Here we turn to 10 crystals that contain scandium. Their elastic constant C12, elastic constant C13, volume per atom and Debye temperature, as calculated with PBEsol in VASP, are listed in the table that follows.

```
crystal   structure  C12 (GPa)  C13 (GPa)  volume per atom (Å³)  elastic Debye temperature (K)
Sc2CdSe4        I-4       18.8         20                28.632                          149.1
ScAlAs2        P3m1       46.6         52                25.407                          213.8
ScAlP2        P-4m2       39.6         64                22.906                          244.0
YScIn2N4       R-3m      113.9         98                12.645                          533.1
LuScInN3       I4mm       79.6        116                12.356                          550.6
Y2ScGaN4       R-3m      132.2         97                12.263                          551.3
ScGaO3          R3c      171.6        116                10.618                          591.5
Sc4InN5        I4/m      113.3        120                11.474                          756.6
Sc3GaN4      P4/mmm       76.9        128                10.835                          816.4
Sc5AlN6       P-3m1      118.2        100                10.712                          901.8
```

The table suggests that the volume per atom generally runs against the Debye temperature: crystals whose Debye temperature is higher mostly have a volume per atom that is smaller. Sc3GaN4 is one case that doesn't fit. Its Debye temperature of 816.4 K is higher than the 591.5 K of ScGaO3. Its volume per atom of 10.835 Å³ is larger than the 10.618 Å³ of ScGaO3. Averaging over the 6 crystals that contain nitrogen, we obtain a volume per atom of 11.714 Å³, whereas the rest of the table gives 21.891 Å³. In the table, Sc2CdSe4 has the largest volume per atom and ScGaO3 the smallest, with values of 28.632 Å³ and 10.618 Å³ respectively.